# Volume per atom, refractive index and static permittivity across crystals of three elements

For this table we took 7 crystals of three elements and ran PBEsol calculations in VASP to get their volume per atom, refractive index and static permittivity.

| crystal | structure | volume per atom (Å³) | long-wavelength refractive index | static relative permittivity |
|---|---|---|---|---|
| NaAsF6 | Fm-3m | 16.5 | 1.32 | 3.4 |
| Cs2SnCl6 | Fm-3m | 30.8 | 1.73 | 6.1 |
| Mg3Se2S | Imm2 | 24.9 | 2.13 | 7.1 |
| CaCO3 | R-3c | 12.2 | 1.67 | 8.7 |
| Hf5GeN8 | Pm | 15.0 | 2.58 | 14.2 |
| LiAlO2 | I4_1/amd | 7.8 | 1.79 | 14.4 |
| Sc2C3N6 | C2/m | 10.7 | 2.43 | 15.0 |

We saw volume per atom run against static permittivity in the main, so that a higher static permittivity usually went with a smaller volume per atom. Cs2SnCl6 and NaAsF6 were among the cases that broke the trend. With 6.1, Cs2SnCl6 had a static permittivity that was higher than the 3.4 of NaAsF6, and still its volume per atom of 30.8 Å³ was larger than the 16.5 Å³ of NaAsF6.